Densities, crystals that contain chlorine

Listed below are 20 crystals that contain chlorine. Their densities were calculated in VASP with PBE. Mean atomic mass follows from the formula, not from the calculations.

| crystal | structure | mean atomic mass (u) | density (g/cm³) |
|---|---|---|---|
| W2Cl3 | P6/mmm | 94.81 | 6.0 |
| Cu2Cl | Pnnm | 54.18 | 5.3 |
| AuPbCl3 | P6/mmm | 102.10 | 5.0 |
| WCl3F2 | P3m1 | 54.70 | 4.7 |
| Ge2Cl | P4/nmm | 60.24 | 4.5 |
| BeTlCl2 | C2/m | 71.07 | 4.2 |
| TlSnCl3 | cubic perovskite | 85.89 | 4.1 |
| CaY3Cl2 | P6/mmm | 62.95 | 3.7 |
| SrCl2 | I4mm | 52.84 | 3.0 |
| SnCl3 | ReO3 type | 56.27 | 2.6 |
| GeCl3 | ReO3 type | 44.75 | 2.5 |
| Be2Cl3 | P-3m1 | 24.87 | 2.4 |
| Be3Cl | Pm-3n | 15.62 | 2.1 |
| Li2Cl3 | R-3m | 24.05 | 2.0 |
| B4Cl3 | P6/mmm | 21.37 | 1.9 |
| NaYCl6 | Fm-3m | 40.57 | 1.7 |
| LiCl | I-4c2 | 21.20 | 1.6 |
| C2Cl3 | C2/m | 26.07 | 1.6 |
| ZrCl5 | P-43m | 44.75 | 1.5 |
| LiCl | Pmmm | 21.20 | 1.0 |

Mostly, a crystal with a higher mean atomic mass also has a higher density. For ZrCl5 the mean atomic mass is higher than for Be3Cl (44.75 u, 15.62 u), but the density is lower (1.5 g/cm³, 2.1 g/cm³). Although its atoms are heavier, ZrCl5 has the lower density of the two. Its volume per atom, 49.0 Å³ compared with 12.1 Å³ for Be3Cl, more than offsets the extra mass. Averaged over the 3 crystals that contain lithium, density is 1.5 g/cm³. The remaining crystals average 3.3 g/cm³.